Crystals that contain phosphorus: mean nearest-neighbour distance and shear modulus

The table lists mean nearest-neighbour distance and shear modulus for 10 crystals that contain phosphorus. All values were calculated with SevenNet-0 in SevenNet.

| crystal | structure | mean nearest-neighbour distance (Å) | shear modulus (GPa) |
|---|---|---|---|
| Al10GaInP6N6 | P1 | 2.068 | 36.1 |
| Ca2LaSiP | P4mm | 2.890 | 7.9 |
| NbAsP | Cm | 2.522 | 36.0 |
| Ga7Sb2P5 | R3m | 2.403 | 23.2 |
| Al4Ga2As4PN | C222 | 2.256 | 27.1 |
| MoP2 | C2/m | 2.402 | 44.9 |
| AlGa5As5P | P3m1 | 2.456 | 28.8 |
| GaIn4As4P | Imm2 | 2.599 | 20.3 |
| In5As3P2 | R3m | 2.609 | 20.2 |
| AlIn4BiP4 | Cm | 2.544 | 20.8 |

The shear modulus ranges from 7.9 GPa for Ca2LaSiP to 44.9 GPa for MoP2. Sorting by shear modulus gives a rough picture of the mean nearest-neighbour distance. Crystals with a higher shear modulus mostly have a smaller mean nearest-neighbour distance. The tendency does not hold for every pair. For NbAsP, the shear modulus is higher than for Ga7Sb2P5 (36.0 GPa and 23.2 GPa), but the mean nearest-neighbour distance is larger (2.522 Å and 2.403 Å). Al10GaInP6N6 and NbAsP have nearly the same shear modulus, 36.1 GPa and 36.0 GPa. Their mean nearest-neighbour distance differs clearly, with 2.068 Å for Al10GaInP6N6 and 2.522 Å for NbAsP.